# Data on point defects in crystals that contain tin: substitution energy and maximum gap near the Fermi level

The following data cover 15 point defects in crystals that contain tin. Their substitution energy and maximum gap near the Fermi level were calculated with r2SCAN, using VASP 6.6.1.

| crystal | crystal structure | defect | substitution energy (eV) | max. gap near the Fermi level (eV) |
|---|---|---|---|---|
| Ge2SnO6 | C2 | Ta-doped, cell of 36 atoms | -3.3 | 3.340 |
| SiGe3Sn2N8 | Pm | Al-doped, cell of 28 atoms | -2.8 | 1.996 |
| Ca2Sn3O8 | C2/m | Ta-doped, cell of 26 atoms | -2.5 | 3.046 |
| CdSnO3 | R-3 | Al-doped, cell of 40 atoms | -2.3 | 1.687 |
| Ge2SnTe2Se | Cm | Ga-doped, cell of 24 atoms | -0.2 | 0.359 |
| ZnSnP2 | I-42d | S-doped, cell of 32 atoms | 0.3 | 0.944 |
| Si5Ge6Sn | C2 | Sb-doped, cell of 48 atoms | 0.7 | 0.725 |
| SiSn5C6 | P31m | B-doped, cell of 36 atoms | 0.8 | 1.506 |
| Sc2Au2GeSn | P-4m2 | Zr-doped, cell of 24 atoms | 1.1 | 0.350 |
| WSnO5 | Pm | V-doped, cell of 28 atoms | 1.4 | 1.552 |
| BaAu2SnS4 | C222_1 | Bi-doped, cell of 32 atoms | 1.4 | 1.119 |
| ThSnI6 | P-31c | Sc-doped, cell of 32 atoms | 1.9 | 1.757 |
| Sr4SnO6 | R-3c | In-doped, cell of 44 atoms | 2.4 | 3.672 |
| HfSnO4 | Cmmm | Si-doped, cell of 24 atoms | 4.4 | 3.107 |
| Ca2SnO4 | Pbam | Cd-doped, cell of 28 atoms | 5.3 | 2.485 |

The substitution energy ranges from -3.3 eV for Ta-doped Ge2SnO6 to 5.3 eV for Cd-doped Ca2SnO4. In this table the maximum gap near the Fermi level and the substitution energy show no clear relation. Averaged over the 5 crystals that contain germanium, the substitution energy is -0.9 eV. For the others the mean is 1.3 eV.